Please find below the distance to the site's neighbours and change in volume per atom of 11 point defects in crystals that contain antimony, which I calculated with PBEsol in the unnamed plane-wave code.

```
crystal,crystal structure,defect,mean distance to neighbours (Å),change in volume (%)
Th2SbN2,I4/mmm,"In-doped, −2% biaxial strain in the (001) plane, cell of 25 atoms",3.774,-0.9
GaIn4SbP4,R3m,"O-doped, cell of 30 atoms",2.241,-2.4
AlGa3Sb4,Cm,"Sn-doped, cell of 32 atoms",2.838,1.9
GaInSb2,Cm,"Hg-doped, cell of 24 atoms",2.760,-0.6
AlGa2SbAs2,P3m1,5.56% Zn,2.506,-0.4
Mg2InSbN4,Pmn2_1,"Na-doped, cell of 64 atoms",2.298,0.9
Ga5SbAs4,Cm,"Te-doped, cell of 30 atoms",2.705,3.0
Sc5InSbN5,P3m1,"Mg-doped, cell of 36 atoms",2.108,0.1
Al2Ga4SbAs5,Pm,"Bi-doped, cell of 48 atoms",2.654,0.6
Hf3W3Sb2,R32,12.5% Ge,2.886,-0.8
SbAs5Te7Se2,P3m1,"P-doped, cell of 45 atoms",2.497,-1.4
```

Of the crystals in the table, In-doped Th2SbN2 has the largest distance to the site's neighbours, at 3.774 Å, and Mg-doped Sc5InSbN5 has the smallest distance to the site's neighbours, at 2.108 Å. As far as this table shows, the change in volume per atom gives no clear indication of the distance to the site's neighbours. The mean distance to the site's neighbours is 2.352 Å for the 4 crystals that contain indium, against 2.837 Å for the rest.